Calculated maximum atomic spin moment, density of states near the Fermi level, maximum shift of a host atom and outward shift of the neighbours of point defects in crystals that contain boron

The following table contains the maximum atomic spin moment, density of states near the Fermi level, maximum shift of a host atom and outward shift of the neighbours of 7 point defects in crystals that contain boron. All values are calculated, using PBE in the unnamed code.

```
crystal    crystal structure                                                     defect  max. spin moment of an atom (μB)  DOS within 0.4 eV of the Fermi level (states/eV per atom)  max. shift of a host atom (Å)  mean outward shift of neighbours (Å)
Fe2CoNiB4                 Pm                        Fe-on-Ni antisite, cell of 32 atoms                               1.1                                                       0.62                          0.048                                   0.0
TiFeB2                Pmn2_1                  B vacancy (9-fold site), cell of 31 atoms                               1.3                                                       0.59                          0.062                                   0.0
TiMn2B6                 R-3m                                B vacancy, cell of 35 atoms                               2.1                                                       0.41                          0.071                                   0.0
FeB                     Pnma                               Fe vacancy, cell of 31 atoms                               1.5                                                       0.73                          0.093                                   0.0
FeCoB2                Pmn2_1                  B vacancy (site 2 of 2), cell of 31 atoms                               1.9                                                       0.70                          0.111                                   0.0
Fe2WB3                  Amm2                                W vacancy, cell of 35 atoms                               1.7                                                       0.59                          0.120                                  −0.1
Fe3CoB2                 Fmm2  Fe vacancy (next to 4 B, 4 Co and 7 Fe), cell of 35 atoms                               2.2                                                       0.79                          0.150                                   0.0
```

Of the crystals in the table, the Fe vacancy in Fe3CoB2 has the largest maximum shift of a host atom (0.150 Å) and the Fe-on-Ni antisite in Fe2CoNiB4 the smallest (0.048 Å). In most cases, a crystal with a larger maximum shift of a host atom also has a larger maximum atomic spin moment. The W vacancy in Fe2WB3 and the B vacancy in TiMn2B6 run against this tendency. The W vacancy in Fe2WB3 has the larger maximum shift of a host atom of the two (0.120 Å against 0.071 Å), yet its maximum atomic spin moment is smaller (1.7 μB against 2.1 μB).